Summary of ionisation energy, electron affinity and band gap for films that contain aluminium

The table below lists the ionisation energy, electron affinity and band gap of 7 films that contain aluminium, calculated at the LDA level with VASP. The crystal structures were relaxed beforehand with PBEsol.

```
crystal         crystal structure                    film  ionisation energy (eV)  electron affinity (eV)  band gap (eV)
Al2O3(0001)                  R-3c                   6.5 Å                     7.4                    2.38           5.07
Al5GaN6(10-10)                  –  9 Å, Al at the surface                     6.1                    3.32           2.81
Al2AsP(11-20)                 R3m                   3.9 Å                     6.0                    4.00           2.00
Al2CS(11-20)                  R3m                   3.4 Å                     5.0                    3.29           1.74
Al6As5P(010)                   Cm                  18.0 Å                     5.6                    4.69           0.88
GaAlAs2(11-20)                R3m                  16.0 Å                     5.3                    4.46           0.84
AlIn2P3(100)                I-4m2                   6.1 Å                     5.5                    5.07           0.42
```

Of the crystals listed, Al2O3(0001) has the highest ionisation energy (7.4 eV) and Al2CS(11-20) the lowest (5.0 eV). The data suggest that the band gap is generally larger for crystals with a higher ionisation energy. Compare AlIn2P3(100) with Al2CS(11-20): ionisation energy 5.5 eV against 5.0 eV, band gap 0.42 eV against 1.74 eV. Here the higher ionisation energy comes with a smaller band gap, contrary to the tendency.